## Lanthanum vacancies: maximum gap near the Fermi level, outward shift of the neighbours, defect formation energy and maximum shift of a host atom

For 11 lanthanum vacancies, the maximum gap near the Fermi level, outward shift of the neighbours, defect formation energy and maximum shift of a host atom were calculated with PBE using VASP 6.6.1 and are given below.

| crystal | crystal structure | defect | max. gap near the Fermi level (eV) | mean outward shift of neighbours (Å) | defect formation energy (eV) | max. shift of a host atom (Å) |
|---|---|---|---|---|---|---|
| LaYAl2O6 | R32 | La vacancy, cell of 39 atoms | 4.6 | 0.072 | 12.40 | 0.1 |
| LaScAl2O6 | Imm2 | La vacancy, cell of 39 atoms | 3.9 | 0.051 | 12.22 | 0.1 |
| LaCl3 | P6_3/m | La vacancy, cell of 23 atoms | 3.5 | 0.111 | 12.64 | 0.2 |
| LaCuSeO | P4/nmm | La vacancy, cell of 31 atoms | 1.8 | 0.241 | 8.00 | 0.2 |
| LaBeSbO | P4/nmm | La vacancy, cell of 31 atoms | 0.6 | 0.249 | 6.31 | 0.2 |
| LaCr2BO6 | R32 | La vacancy, cell of 39 atoms | 0.3 | -0.383 | 5.41 | 0.5 |
| La2SnPbO6 | R-3 | La vacancy, cell of 29 atoms | 1.5 | 0.407 | 9.31 | 0.6 |
| LaYO3 | Cm | La vacancy, +4.5% biaxial strain in the (10-10) plane, cell of 29 atoms | 3.9 | 0.387 | 11.66 | 0.7 |
| La5YO9 | P3m1 | La vacancy (site 5 of 5), cell of 44 atoms | 3.9 | 0.352 | 11.88 | 0.7 |
| La3YO6 | P3m1 | La vacancy (site 1 of 3), cell of 29 atoms | 3.8 | 0.378 | 12.23 | 0.9 |
| La2O3 | P-3m1 | La vacancy, +1% biaxial strain in the (0001) plane, cell of 29 atoms | 3.9 | 0.366 | 3.39 | 1.0 |

Values of outward shift of the neighbours extend from -0.383 Å, calculated for the La vacancy in LaCr2BO6, up to 0.407 Å, calculated for the La vacancy in La2SnPbO6. A larger outward shift of the neighbours is in general accompanied by a larger maximum shift of a host atom. The tendency is not followed by the La vacancy in La2SnPbO6 and the La vacancy in La2O3. Although the outward shift of the neighbours of the La vacancy in La2SnPbO6 is larger (0.407 Å against 0.366 Å), its maximum shift of a host atom is smaller than that of the La vacancy in La2O3 (0.6 Å against 1.0 Å).

Defect energies are stated for neutral defects, with atoms exchanged with the pure elements.